Table of volume per atom and minimum direct gap for crystals that contain titanium

The table lists the volume per atom and minimum direct gap of 14 crystals that contain titanium, calculated with PBEsol in VASP 6.6.1.

\begin{tabular}{lrr}
\hline
crystal & volume per atom (Å³) & minimum direct gap (eV) \\
\hline
TiCu2WO6 (R-3) & 10.35 & 0.2 \\
HfTiW2O10 (Pmm2) & 12.37 & 0.4 \\
Ti2Si3C5 (P3m1) & 11.33 & 1.2 \\
Hf2Ti3O10 (C2/m) & 9.78 & 1.6 \\
ZrTi2O6 (P-3m1) & 9.71 & 1.8 \\
Ba3HfTi2O9 (Cm) & 13.21 & 2.3 \\
ZrHfTi2O8 (Cmm2) & 11.43 & 2.4 \\
HfTiSi2O8 (I-4m2) & 10.23 & 2.8 \\
Hf3TiO8 (Amm2) & 10.53 & 2.9 \\
HfTiO4 (Cm) & 13.14 & 3.2 \\
Ca2TiSnO6 (Amm2) & 12.50 & 3.5 \\
TiSiO4 (Ima2) & 22.38 & 3.7 \\
ZrTiSi2O8 (Pm) & 18.84 & 4.3 \\
Y2TiSiO7 (Cm) & 13.74 & 4.4 \\
\hline
\end{tabular}

The volume per atom and the minimum direct gap tend to rise together across the table. Compared with HfTiSi2O8, HfTiW2O10 goes against the tendency. Its volume per atom is larger (12.37 Å³ against 10.23 Å³), but its minimum direct gap is smaller (0.4 eV against 2.8 eV). A similar exception appears for TiCu2WO6 relative to ZrTi2O6. Its volume per atom is larger (10.35 Å³ against 9.71 Å³), while its minimum direct gap is smaller (0.2 eV against 1.8 eV). Of all entries, Y2TiSiO7 has the largest minimum direct gap (4.4 eV) and TiCu2WO6 the smallest minimum direct gap (0.2 eV). Although TiCu2WO6 and HfTiSi2O8 are close in volume per atom (10.35 Å³ against 10.23 Å³), their minimum direct gaps are 0.2 eV and 2.8 eV. The 5 crystals that contain silicon have a mean minimum direct gap of 3.3 eV. The others have a mean minimum direct gap of 2.0 eV.

Calculations of this kind do not show whether all of these crystals can be made. Some of them exist only on paper.